Calculated mean nearest-neighbour distance, maximum zone-centre phonon frequency without LO shift and minimum optical phonon frequency of crystals of three elements

For 9 crystals of three elements we calculated the mean nearest-neighbour distance, maximum zone-centre phonon frequency without LO shift and minimum optical phonon frequency with MACE-MPA-0 in MACE, and the results are in the table below.

| crystal | mean nearest-neighbour distance (Å) | max. phonon at Γ, no LO shift (cm⁻¹) | min. optical phonon at Γ (cm⁻¹) |
|---|---|---|---|
| GdGa3O6 (C2/m) | 1.92 | 717.83 | 76.92 |
| Ta2NbAl9 (C2/m) | 2.66 | 380.04 | 109.16 |
| CrWO6 (Pmma) | 1.75 | 1011.75 | −389.54 |
| Nb2MnSi6 (C222) | 2.52 | 436.55 | 143.89 |
| NbIr2Mo5 (P-4m2) | 2.56 | 213.38 | 57.23 |
| Rb3LiO2 (Pn-3m) | 2.86 | 300.42 | −221.34 |
| TiCo2Ni (P4/mmm) | 2.54 | 289.46 | 173.92 |
| Pt3As2Se2 (I2_13) | 2.52 | 214.06 | −26.46 |
| CsHgCl3 (cubic perovskite) | 2.93 | 187.47 | 37.18 |

On the whole, the mean nearest-neighbour distance and the maximum zone-centre phonon frequency without LO shift move in opposite directions: a larger mean nearest-neighbour distance tends to come with a lower maximum zone-centre phonon frequency without LO shift. Ta2NbAl9 and Pt3As2Se2 go the other way. Although the mean nearest-neighbour distance of Ta2NbAl9 (2.66 Å) is larger than that of Pt3As2Se2 (2.52 Å), the maximum zone-centre phonon frequency without LO shift of Ta2NbAl9 (380.04 cm⁻¹) is higher than that of Pt3As2Se2 (214.06 cm⁻¹). The mean nearest-neighbour distance ranges from 1.75 Å for CrWO6 up to 2.93 Å for CsHgCl3.

A negative value in the phonon table marks an imaginary frequency, which means the structure is not stable in this form.